# Substitution energy and maximum gap near the Fermi level of germanium-doped crystals

For 12 germanium-doped crystals, the substitution energy and maximum gap near the Fermi level were obtained from PBEsol calculations carried out with VASP, and the results are collected in the following table.

```
crystal    crystal structure                      defect  substitution energy (eV)  max. gap near the Fermi level (eV)
AlGaInN3                P3m1  Ge-doped, cell of 24 atoms                      3.21                                0.38
C                    diamond  Ge-doped, cell of 54 atoms                      6.71                                3.54
ZnAg2SiO4                 Pc  Ge-doped, cell of 32 atoms                      3.34                                0.35
Al4Sb3As               P-43m  Ge-doped, cell of 32 atoms                      0.75                                0.70
Ag5PS4Cl2               Amm2  Ge-doped, cell of 48 atoms                      0.43                                1.24
Ga3AlAs4                  Cm  Ge-doped, cell of 32 atoms                      1.42                                0.31
Ga4AsP3                P-43m  Ge-doped, cell of 32 atoms                      1.28                                1.00
Ga2AsP                  P3m1  Ge-doped, cell of 36 atoms                      1.29                                0.55
Y2C3N6                  C2/m  Ge-doped, cell of 33 atoms                      2.73                                2.52
GaInO3                   R3c  Ge-doped, cell of 40 atoms                      1.43                                1.46
SbO2                    C2/c  Ge-doped, cell of 36 atoms                      1.18                                1.08
AlInO3                   R3c  Ge-doped, cell of 40 atoms                      1.56                                2.12
```

Among the crystals in the table, Ge-doped C has the largest maximum gap near the Fermi level, at 3.54 eV, while Ge-doped Ga3AlAs4 has the smallest, at 0.31 eV. In these data the maximum gap near the Fermi level shows no consistent dependence on the substitution energy. Averaged over the 4 crystals that contain arsenic, the maximum gap near the Fermi level is 0.64 eV. For the remaining crystals the average is 1.59 eV.

Defect energies are for neutral defects, with atoms exchanged with the pure elements.